Computed minimum direct gaps of crystals of three elements

I computed minimum direct gaps for 15 crystals of three elements with PBE0@PBE, using GPAW 26.7.0. The results are in the table. All structures had been relaxed with LDA first. The mean atomic mass is not computed. I derived it from the formula.

\begin{tabular}{lrr}
\hline
crystal & minimum direct gap (eV) & mean atomic mass (u) \\
\hline
In2CdTe4 (I-4) & 2.16 & 121.78 \\
CsPbBr3 (I4/mcm) & 2.74 & 115.96 \\
Zn2CdTe3 (P3m1) & 2.55 & 104.33 \\
Cd6TeSe5 (R3) & 2.20 & 99.74 \\
MgCdTe2 (P3m1) & 2.93 & 97.98 \\
In3AsP2 (P6\_3mc) & 1.77 & 80.22 \\
Al3Sb2As (Imm2) & 2.34 & 66.56 \\
ZnHgF4 (Cmmm) & 4.35 & 56.99 \\
BaZrO3 (cubic perovskite) & 6.02 & 55.31 \\
Zn5CdO6 (Cm) & 2.74 & 44.61 \\
CaSnO3 (Amm2) & 5.01 & 41.36 \\
CaSnO3 (cubic perovskite) & 5.69 & 41.36 \\
Al2AsP (P-4m2) & 2.75 & 39.96 \\
SrAs2O6 (P-31m) & 6.67 & 37.05 \\
MgZnO2 (R-3m) & 5.88 & 30.42 \\
\hline
\end{tabular}

The minimum direct gap ranges from 1.77 eV for In3AsP2 to 6.67 eV for SrAs2O6. Where the mean atomic mass is higher, the minimum direct gap is mostly smaller. CsPbBr3 and In3AsP2 go against this. CsPbBr3 has the higher mean atomic mass (115.96 u against 80.22 u), yet its minimum direct gap is larger: 2.74 eV against 1.77 eV. The tendency fails likewise for BaZrO3 and Al2AsP. Of the two, BaZrO3 has the higher mean atomic mass (55.31 u versus 39.96 u), but its minimum direct gap is larger, at 6.02 eV versus 2.75 eV. Averaged over the 6 crystals that contain oxygen, the minimum direct gap is 5.33 eV. For the others it is 2.64 eV.